VASP 6.6.1 calculations at the LDA+U level provide the volume per atom and density listed here for 9 crystals that contain lanthanum. Unlike the other columns, the mean atomic mass comes directly from the formula.

```
crystal      structure  mean atomic mass (u)  volume per atom (Å³)  density (g/cm³)
Li2LaAlO4         C2/m                  30.5                12.225              4.1
LaAlAg2O4         C2/m                  55.7                14.287              6.5
LaSn2O6          I-42m                  52.5                14.079              6.2
LaTiSnO6           I-4                  44.6                13.313              5.6
LaAlCu2O4         C2/m                  44.6                13.220              5.6
LaCo3B4O12         R32                  27.5                 8.905              5.1
LaTi2O6          I-42m                  36.7                12.576              4.9
LaAlAu2O4         C2/m                  78.0                14.319              9.0
LaIn3       Cu3Au type                 120.8                25.256              7.9
```

Volume per atom ranges from 8.905 Å³ for LaCo3B4O12 to 25.256 Å³ for LaIn3. Crystals with a larger volume per atom mostly have a higher mean atomic mass as well. Volume per atom rises at each step along LaAlCu2O4 13.220 Å³, LaAlAg2O4 14.287 Å³, LaAlAu2O4 14.319 Å³, where one element moves down its group.

These results do not establish that all of the crystals can be made, and some exist only on paper.